**A table of mean nearest-neighbour distance and density for crystals that contain antimony**

For this exercise we took 14 crystals that contain antimony and calculated their mean nearest-neighbour distance and density with PBEsol, using VASP 6.6.1. The results are in the table. The column with the mean atomic mass was taken from the formulas, not from the calculations.

```
crystal,structure,mean nearest-neighbour distance (Å),density (g/cm³),mean atomic mass (u)
VSbO5,Pm,1.83,4.7,36.10
Na6BiSbO8,P2,2.14,4.9,37.29
Ti3Sb,Pm-3n,2.65,6.4,66.34
LiSbSe2,I4_1/amd,2.80,5.3,71.66
Ga5InSb2AsP3,Pm,2.43,5.0,72.90
TiCuSb,P6_3/mmc,2.67,7.9,77.72
Ga3InBSb5,R3m,2.56,5.7,94.36
In5SbAs3P,R3m,2.63,5.5,95.16
Co2Pd2BiSbAs2,Pmm2,2.51,9.8,101.41
Tl3SbO3,R3m,2.23,9.0,111.84
In2AuSb2,P-1,2.86,9.1,134.03
In2BiSb,P4mm,3.06,8.2,140.09
La2BiSb3,Aem2,3.10,7.9,142.01
Bi4Sb3As,R3m,2.92,8.5,159.52
```

Of all the crystals, La2BiSb3 had the largest mean nearest-neighbour distance (3.10 Å), while VSbO5 had the smallest (1.83 Å). As a rule, a larger mean nearest-neighbour distance went along with a higher mean atomic mass in this table. The rule was a tendency, and it had exceptions.

Not all crystals followed this. Compared with Tl3SbO3, LiSbSe2 had a larger mean nearest-neighbour distance, 2.80 Å against 2.23 Å, and still a lower mean atomic mass, 71.66 u against 111.84 u. Ti3Sb was also an exception: its mean nearest-neighbour distance was larger than that of Co2Pd2BiSbAs2 (2.65 Å against 2.51 Å), yet its mean atomic mass was lower (66.34 u against 101.41 u).